### Gap between filled and empty levels, change in volume per atom and distance to the site's neighbours of point defects in crystals that contain oxygen

The table below lists the gap between filled and empty levels, change in volume per atom and distance to the site's neighbours of 9 point defects in crystals that contain oxygen. All values were calculated with HISS+SOC using the unnamed code.

```
crystal,crystal structure,defect,gap between filled and empty levels (eV),change in volume (%),mean distance to neighbours (Å)
Bi2TeO2,I4/mmm,25% Sb,0.428,1.6,2.096
Bi2SeO2,I4/mmm,20% Te,0.977,2.1,3.569
La2Zn2SbAsO2,P4mm,"Cd-doped, cell of 32 atoms",0.997,1.1,2.855
MgBi2O6,P4_2/mnm,25% As,2.384,-6.8,1.836
BaTiO3,P4mm,"Sr-doped, cell of 40 atoms",4.115,-1.1,2.784
Ta2O5,Cmmm,8.33% Bi,4.372,0.9,2.040
ZnAl2O4,spinel,12.5% Se,4.601,1.9,2.131
LaAsO4,I4_1/a,"P-doped, cell of 60 atoms",7.457,-0.7,1.541
BaMg2P2O8,R-3,12.5% As,8.226,1.0,1.670
```

- Crystals with a larger distance to the site's neighbours tend to have a smaller gap between filled and empty levels.
- The tendency is not without exceptions. Compare ZnAl2O4 with 12.5% Se with MgBi2O6 with 25% As: the distance to the site's neighbours of ZnAl2O4 with 12.5% Se, 2.131 Å, is larger than the 1.836 Å of MgBi2O6 with 25% As, and yet the gap between filled and empty levels of ZnAl2O4 with 12.5% Se, 4.601 eV, is larger than that of MgBi2O6 with 25% As, 2.384 eV.
- Of all the crystals listed, BaMg2P2O8 with 12.5% As has the largest gap between filled and empty levels, at 8.226 eV. The smallest gap between filled and empty levels belongs to Bi2TeO2 with 25% Sb, at 0.428 eV.
- The mean gap between filled and empty levels is 1.263 eV for the 3 crystals that contain bismuth, and 4.961 eV for those that do not.